## Calculated density of states near the Fermi level and formation energy of crystals that contain niobium

Calculated values (r2SCAN+rVV10, VASP 6.6.1) of the density of states near the Fermi level and formation energy for 19 crystals that contain niobium follow. The formula alone determines the mean atomic mass given in the table.

```
crystal            DOS within 0.2 eV of the Fermi level (states/eV per atom)  mean atomic mass (u)  formation energy (eV/atom)
NbAl3 (I4/mmm)                                                          0.11                 43.46                     -0.4831
HfNbC2 (P4/mmm)                                                         0.28                 73.85                     -0.9563
NbMo3 (Fm-3m)                                                           0.50                 95.19                     -0.0948
NbMoTe4 (Cm)                                                            0.53                116.54                     -0.4095
NbWSe2S2 (Pm)                                                           0.37                 83.13                     -0.9437
HfNbTe3S (P3m1)                                                         0.51                114.38                     -0.8766
NbWS4 (Cm)                                                              0.41                 67.50                     -1.1229
TiTaNb2C2 (P3m1)                                                        0.61                 73.11                     -0.6343
NbW3 (Ama2)                                                             0.62                161.11                      0.0853
NbSiSnC (R3m)                                                           0.63                 62.93                      0.5308
ZrNb3Al2C2 (P3m1)                                                       0.37                 55.99                     -0.6329
NbWMoS6 (Cm)                                                            0.31                 62.78                     -1.0823
NbCo2Pt (P4/mmm)                                                        0.33                101.46                     -0.2758
Nb2AlN (P6_3/mmc)                                                       0.27                 56.70                     -0.8245
Nb2W (I4/mmm)                                                           0.95                123.22                     -0.0322
NbAu2 (I4/mmm)                                                          0.63                162.28                     -0.0640
Nb2Cr2CN (P4mm)                                                         0.41                 52.64                     -0.5203
TaNbTe3S (P3m1)                                                         0.97                114.79                     -0.6379
Nb2PdS6 (C2/m)                                                          0.13                 53.84                     -1.0037
```

The tendency is clear but not strict: a higher mean atomic mass usually means a higher density of states near the Fermi level. NbCo2Pt and NbSiSnC do not fit. The mean atomic mass is higher for NbCo2Pt (101.46 u against 62.93 u), while the density of states near the Fermi level of NbCo2Pt is lower (0.33 states/eV per atom against 0.63 states/eV per atom). Likewise, HfNbC2 and Nb2Cr2CN do not follow the trend. Of the two, HfNbC2 has the higher mean atomic mass (73.85 u against 52.64 u), while its density of states near the Fermi level, 0.28 states/eV per atom, is lower than the 0.41 states/eV per atom of Nb2Cr2CN.

Whether each of these crystals can be made is not shown by such calculations. Some of them exist only on paper.